Point defects in crystals that contain carbon compared by distance to the site's neighbours and change in volume per atom

Here are 13 point defects in crystals that contain carbon with their distance to the site's neighbours and change in volume per atom. Every value comes from a PET-OMat-S+D3(BJ) calculation in UPET.

| crystal | crystal structure | defect | mean distance to neighbours (Å) | change in volume (%) |
|---|---|---|---|---|
| Na2CO3 | C2/m | B-doped, cell of 48 atoms | 1.37 | 0.5 |
| SiPbC2 | R3m | Bi-doped, −1% biaxial strain in the (0001) plane, cell of 28 atoms | 2.22 | 0.3 |
| Si4GeC5 | P3m1 | In-doped, cell of 40 atoms | 2.11 | 1.9 |
| Nb3VC2 | P3m1 | 12.5% N | 2.17 | -0.3 |
| In2CS | P3m1 | 5.56% Ti, +1% biaxial strain in the (0001) plane | 2.08 | -0.4 |
| LaCO | C2/m | Gd-doped, cell of 24 atoms | 2.34 | -1.8 |
| GeC | P6_3mc | Bi-doped, −2% biaxial strain in the (0001) plane, cell of 32 atoms | 2.14 | 1.3 |
| CaH2CClO3 | C2/m | Te-doped, cell of 32 atoms | 2.27 | 3.2 |
| Si5PbC6 | P3m1 | 4.17% N | 1.85 | 0.2 |
| C | diamond | 6.25% N | 1.56 | -0.7 |
| LiC | Immm | N-doped, −1.5% biaxial strain in the (100) plane, cell of 32 atoms | 1.19 | -0.4 |
| ZnCN2 | I-42d | Ga-doped, cell of 48 atoms | 1.93 | -0.1 |
| Hf2Nb4C5 | C2 | V-doped, cell of 33 atoms | 2.16 | -1.0 |

Plot change in volume per atom against distance to the site's neighbours for this set and you get a scatter without an obvious trend. Bi-doped GeC and V-doped Hf2Nb4C5 match in distance to the site's neighbours, 2.14 Å to 2.16 Å, yet differ clearly in change in volume per atom, 1.3 % to -1.0 %. The change in volume per atom spans from Gd-doped LaCO, at -1.8 %, to Te-doped CaH2CClO3, at 3.2 %.